For 10 point defects in crystals that contain oxygen, the maximum shift of a host atom, outward shift of the neighbours and gap between filled and empty levels were calculated with r2SCAN, using the unnamed plane-wave code, and are listed in the table.

| crystal | crystal structure | defect | max. shift of a host atom (Å) | mean outward shift of neighbours (Å) | gap between filled and empty levels (eV) |
|---|---|---|---|---|---|
| GaInCu2O4 | Pmma | Cu vacancy (site 2 of 2), cell of 31 atoms | 0.1 | 0.07 | 0.00 |
| Na6MgO4 | P6_3mc | Mg vacancy, cell of 43 atoms | 0.2 | 0.13 | 0.00 |
| MgZnO2 | Pmc2_1 | Mg vacancy, cell of 31 atoms | 0.5 | 0.27 | 0.02 |
| MgZnGe4O10 | Amm2 | Ge vacancy (site 2 of 2), cell of 47 atoms | 1.1 | 0.28 | 0.24 |
| Ti2SnPb3O9 | Cm | Pb vacancy (3-fold site), cell of 44 atoms | 0.5 | 0.14 | 0.82 |
| CaSeO4 | I4_1/a | Se vacancy, cell of 23 atoms | 1.2 | -0.33 | 0.87 |
| SrTiO3 | I4/mcm | Sr-on-Ti antisite, cell of 40 atoms | 0.8 | 0.25 | 1.11 |
| CsAgO | I4/mmm | Cs-on-Ag antisite, cell of 36 atoms | 0.5 | 0.54 | 1.67 |
| Ga4SiSnO10 | Amm2 | O vacancy (site 4 of 6), cell of 47 atoms | 0.6 | -0.04 | 2.09 |
| Sc2AsPO8 | I-4m2 | P-on-As antisite, cell of 48 atoms | 0.1 | -0.14 | 4.94 |

There is no clear connection between the gap between filled and empty levels and the outward shift of the neighbours of these crystals.